## Crystals of four elements: volume per atom and density

Calculations with MACE-MPA-0 in MACE give the volume per atom and density of the 13 crystals of four elements shown in the table.

```
crystal       structure  volume per atom (Å³)  density (g/cm³)
K2MgTiO4           Pmm2                13.288            3.349
NbGeAsO6           P312                13.042            4.760
AlGa7As6N2          R3m                20.390            5.052
ScAlIn2O6        P4/mmm                12.011            5.496
TiVCN              P4mm                 9.384            5.522
Ba2MnMoO6         Fm-3m                14.467            5.986
GaTlSeO            Pmm2                23.242            6.592
LuTiSO2          P4/mmm                14.322            6.652
Tl3AsSe2S            Cm                31.163            6.684
La3Al2BiO9       P4/mmm                13.116            6.952
ZrNb2CN2           Immm                11.525            7.613
Co5Ru2Si2Ge2       P3m1                12.834            8.213
Hf3Ta2WN6           P-6                11.670           13.817
```

Within this set, the volume per atom does not follow the density in any clear way. Density follows from two quantities: the mean atomic mass in u and the volume per atom in Å³. Their ratio, times 1.6605, is the density in g/cm³.

GaTlSeO and LuTiSO2 have nearly the same density, 6.592 g/cm³ and 6.652 g/cm³, but clearly different volumes per atom: 23.242 Å³ and 14.322 Å³. The mean volume per atom is 21.532 Å³ over the 3 crystals that contain arsenic and 13.586 Å³ over the rest. Reading down the volume per atom column, the largest value is that of Tl3AsSe2S, 31.163 Å³, and the smallest value is that of TiVCN, 9.384 Å³.

Calculations of this kind do not show whether all of these crystals can be made. Some of them exist only on paper.